Crystals that contain samarium: Fermi velocity and degree of spin polarisation near the Fermi level

Here we turn to 9 crystals that contain samarium. Their Fermi velocity and degree of spin polarisation near the Fermi level, as calculated with PBE in VASP 6.6.1, are listed in the table that follows.

\begin{tabular}{lrr}
\hline
crystal & mean Fermi velocity (×10⁵ m/s) & degree of spin polarisation (\%) \\
\hline
SrSm (R-3m) & 0.873 & 80.01 \\
SmO (rock salt) & 0.548 & 95.71 \\
LiSmHg2 (Heusler) & 1.652 & 63.26 \\
SmLuIn2 (Heusler) & 1.319 & 75.06 \\
CaSm (R-3m) & 0.881 & 76.85 \\
NaSmS2 (P4/mmm) & 0.806 & 99.58 \\
LaSm (R-3m) & 1.061 & 64.89 \\
SmCd (CsCl type) & 0.935 & 84.27 \\
Sr2SmIn (Heusler) & 0.682 & 83.34 \\
\hline
\end{tabular}

We can see a general tendency here: where the degree of spin polarisation near the Fermi level is higher, the Fermi velocity is mostly lower. The tendency does not hold for SmCd and SrSm. With a higher degree of spin polarisation near the Fermi level (84.27 % against 80.01 %), SmCd still has a higher Fermi velocity (0.935 ×10⁵ m/s against 0.873 ×10⁵ m/s). The degree of spin polarisation near the Fermi level ranges from 63.26 % for LiSmHg2 up to 99.58 % for NaSmS2.